### Computed ionisation energy, band gap and electron affinity for a set of films that contain magnesium

In what follows, 16 films that contain magnesium are compared by their ionisation energy, band gap and electron affinity, all calculated with PBEsol in VASP 6.6.1.

| crystal | crystal structure | film | ionisation energy (eV) | band gap (eV) | electron affinity (eV) |
|---|---|---|---|---|---|
| Mg5ZnO6(100) | C2/m | 19.0 Å | 5.0 | 3.15 | 1.819 |
| Mg3Zn2O5(010) | Immm | 6.4 Å | 5.2 | 2.40 | 2.772 |
| MgH2(100) | rutile | 20.1 Å | 6.0 | 3.05 | 2.945 |
| Sr2MgH5I(10-10) | – | 9 Å, I at the surface | 5.0 | 1.82 | 3.196 |
| MgTe(11-20) | wurtzite | 16.0 Å | 5.9 | 2.55 | 3.334 |
| MgSe(110) | zinc blende | 4.2 Å | 6.5 | 3.10 | 3.371 |
| Mg2AsI(11-20) | R3m | 4.4 Å | 5.3 | 1.90 | 3.376 |
| MgZnSeS(11-20) | P3m1 | 7.9 Å | 6.2 | 2.62 | 3.532 |
| MgGeN2(100) | Pna2_1 | 8.3 Å | 4.9 | 1.37 | 3.537 |
| MgTiO3(001) | C2/m | 6.4 Å | 6.8 | 3.08 | 3.740 |
| MgTi2GeO6(0001) | – | 9 Å, Ge at the surface | 6.2 | 2.43 | 3.741 |
| MgZn2Hg2Te5(100) | I-4m2 | 6.7 Å | 4.9 | 0.91 | 4.019 |
| MgSnPbSe3(11-20) | P3m1 | 6.2 Å | 4.5 | 0.29 | 4.175 |
| MgZn4S5(100) | I-4 | 8.6 Å | 6.0 | 1.73 | 4.295 |
| MgZn2O3(010) | Imm2 | 9.7 Å | 6.2 | 1.73 | 4.462 |
| Mg4Be2Ge3(111) | – | 11 Å, Be at the surface | 4.9 | 0.32 | 4.603 |

At the top of the range in band gap stands Mg5ZnO6(100) with 3.15 eV, while MgSnPbSe3(11-20), with 0.29 eV, sits at the bottom. Broadly, the band gap and the electron affinity move in opposite directions, with some exceptions.

One exception is MgTiO3(001): its band gap is larger than that of Sr2MgH5I(10-10) (3.08 eV against 1.82 eV), yet its electron affinity, 3.740 eV, is larger than that of Sr2MgH5I(10-10), 3.196 eV. Similar in band gap (3.15 eV and 3.10 eV), the crystals Mg5ZnO6(100) and MgSe(110) nonetheless differ markedly in electron affinity, at 1.819 eV and 3.371 eV.